In this section I turn to 13 crystals that contain tin. Their density and volume per atom, as listed below, come from calculations with r2SCAN that I carried out in VASP. Note that only the mean atomic mass is not calculated here: it is determined by the formula.

| crystal | structure | density (g/cm³) | volume per atom (Å³) | mean atomic mass (u) |
|---|---|---|---|---|
| Cs2SnCl6 | Fm-3m | 3.462 | 31.829 | 66.36 |
| TiSnO4 | Cmmm | 5.643 | 11.308 | 38.43 |
| MgSnSeC | Amm2 | 4.616 | 21.045 | 58.50 |
| CdHgSnSe3 | P3m1 | 5.780 | 32.013 | 111.44 |
| ZnCuAgSnTe4 | I-4 | 5.922 | 30.350 | 108.24 |
| LaPdSn | half-Heusler | 7.483 | 26.928 | 121.35 |
| Au12Sn3Sb | Pmm2 | 15.226 | 19.368 | 177.60 |
| Au5Pd3Sn8 | P-3m1 | 10.759 | 21.741 | 140.86 |
| Ba3ZrSn2O9 | Cmmm | 6.806 | 14.387 | 58.98 |
| Cs2SnBr3Cl3 | R-3m | 3.904 | 34.530 | 81.18 |
| SnPb3Se4 | P4/mmm | 7.562 | 28.989 | 132.02 |
| Nb12Al2GaSn | Fm-3 | 7.992 | 17.626 | 84.83 |
| MgSn2PbTe4 | P2/m | 6.420 | 31.661 | 122.42 |

Of the crystals in the table, Au12Sn3Sb has the highest density, 15.226 g/cm³, and Cs2SnCl6 the lowest, 3.462 g/cm³. A higher mean atomic mass goes, in most cases, with a higher density. Consider MgSn2PbTe4 and Nb12Al2GaSn. The mean atomic mass is 122.42 u for MgSn2PbTe4 and 84.83 u for Nb12Al2GaSn, so MgSn2PbTe4 has the higher mean atomic mass. Its density, however, is lower: 6.420 g/cm³, as against 7.992 g/cm³. I attribute the lower density of MgSn2PbTe4 to the room its atoms take up alone: 31.661 Å³ per atom, against 17.626 Å³ in Nb12Al2GaSn. This outweighs the greater mean atomic mass of MgSn2PbTe4.